## Band gap and formation energy for a set of crystals of space group Pm that contain arsenic

The table below lists the band gap and formation energy of 8 crystals of space group Pm that contain arsenic, all calculated with r2SCAN in GPAW 26.7.0.

| crystal | band gap (eV) | formation energy (eV/atom) |
|---|---|---|
| In8Sb3As2P3 | 0.000 | -0.30 |
| AlGaInSb2As | 0.192 | -0.29 |
| Ga2InAs3 | 0.445 | -0.42 |
| Sc3B5As8 | 0.000 | -0.24 |
| AlIn7Sb2As6 | 0.000 | -0.36 |
| B5Sb3As8 | 0.000 | 0.21 |
| Al3B5As8 | 0.000 | 0.06 |
| AlIn5As5P | 0.485 | -0.42 |

The mean formation energy is -0.36 eV/atom over the 5 crystals that contain indium and 0.01 eV/atom over the others. There is a general tendency for the band gap to be smaller where the formation energy is higher, with some exceptions. The trend breaks for AlGaInSb2As relative to AlIn7Sb2As6, where a higher formation energy (-0.29 eV/atom rather than -0.36 eV/atom) comes with a band gap that is larger, namely 0.192 eV rather than 0.000 eV.